Electron affinity and ionisation energy for a set of sheets that contain sulfur

Each row holds one of 17 sheets that contain sulfur, together with its electron affinity and ionisation energy. The values come from r2SCAN calculations run in GPAW. These calculations start from structures that had already been relaxed with PBE+D3(BJ).

| crystal | form | electron affinity (eV) | ionisation energy (eV) |
|---|---|---|---|
| HfTeS | turned 180°, S over Hf | 5.29 | 5.46 |
| WS2 | 3 layers | 4.05 | 5.31 |
| TiSnS4 | 3 layers | 6.46 | 6.65 |
| MoTeS | single layer | 3.96 | 5.28 |
| HfSeS | 3 layers | 5.20 | 5.99 |
| VS2 | single layer | 5.79 | 6.25 |
| TiS2 | single layer | 5.79 | 5.93 |
| HfS2 | 4 layers | 5.22 | 6.61 |
| ZrS2 | 2 layers | 5.37 | 6.71 |
| GaS | 4 layers | 3.94 | 5.96 |
| PtS2 | 3 layers | 4.95 | 5.62 |
| SnSeS | single layer | 5.31 | 6.45 |
| SnS2 | 4 layers | 5.22 | 6.94 |
| MoS2 | 2 layers | 4.30 | 5.62 |
| ZrSnS4 | single layer | 6.27 | 6.88 |
| NbS2Cl2 | single layer | 4.00 | 5.88 |
| W2Se3S | 2 layers | 3.61 | 4.90 |

As a tendency, ionisation energy and electron affinity rise together. Entries with a higher ionisation energy generally show a larger electron affinity. Not every pair follows this. HfS2 has a higher ionisation energy than TiS2, 6.61 eV against 5.93 eV, yet its electron affinity is smaller: 5.22 eV against 5.79 eV.

Likewise, GaS has a higher ionisation energy than HfTeS (5.96 eV and 5.46 eV, respectively), while its electron affinity is smaller than that of HfTeS (3.94 eV against 5.29 eV). Of all entries, TiSnS4 has the largest electron affinity (6.46 eV) and W2Se3S the smallest (3.61 eV).